### Computed mean nearest-neighbour distance and lattice parameter c of crystals of space group P6_222

The values of mean nearest-neighbour distance and lattice parameter c shown here for 8 crystals of space group P6_222 come from SevenNet-l3i5+D3(BJ) calculations carried out in SevenNet. No calculation is needed for the mean atomic mass, which is fixed by the chemical formula.

\begin{tabular}{lrrr}
\hline
crystal & mean atomic mass (u) & mean nearest-neighbour distance (Å) & c (Å) \\
\hline
CO2 & 14.67 & 1.40 & 4.7542 \\
BeF2 & 15.67 & 1.55 & 5.3586 \\
SiO2 & 20.03 & 1.62 & 5.5702 \\
GeO2 & 34.88 & 1.75 & 5.9230 \\
TiO2 & 26.62 & 1.82 & 6.3016 \\
ZnF2 & 34.46 & 1.92 & 6.5969 \\
SnO2 & 50.24 & 1.94 & 6.6010 \\
HfO2 & 70.16 & 1.95 & 6.7172 \\
\hline
\end{tabular}

The order by lattice parameter c and the order by mean nearest-neighbour distance are identical for every crystal in the table. In this set, CO2 has the smallest lattice parameter c, at 4.7542 Å, and HfO2 the largest lattice parameter c, at 6.7172 Å.